### Computed electron–phonon coupling constant and volume per atom for a set of crystals that contain phosphorus

For 9 crystals that contain phosphorus, the table reports the electron–phonon coupling constant and volume per atom. All entries come from r2SCAN calculations that we run in the unnamed code.

\begin{tabular}{lrr}
\hline
crystal & electron–phonon coupling λ & volume per atom (Å³) \\
\hline
Rh2P (antifluorite) & 0.18 & 13.916 \\
WP2 (C2/m) & 0.37 & 14.702 \\
TaWMoP3 (P-6) & 0.24 & 14.875 \\
W2P3 (P-6m2) & 0.32 & 15.653 \\
Nb2P3 (P-6m2) & 0.87 & 17.017 \\
ZrP (P6\_3/mmc) & 0.25 & 18.716 \\
ScP (P6\_3/mmc) & 0.11 & 19.139 \\
Sc2PSe (R-3m) & 0.26 & 19.606 \\
Sr2NiCuP2 (P-6m2) & 0.22 & 20.250 \\
\hline
\end{tabular}

The electron–phonon coupling constant ranges from 0.11 for ScP to 0.87 for Nb2P3. The volume per atom and the electron–phonon coupling constant show no clear relation in this table.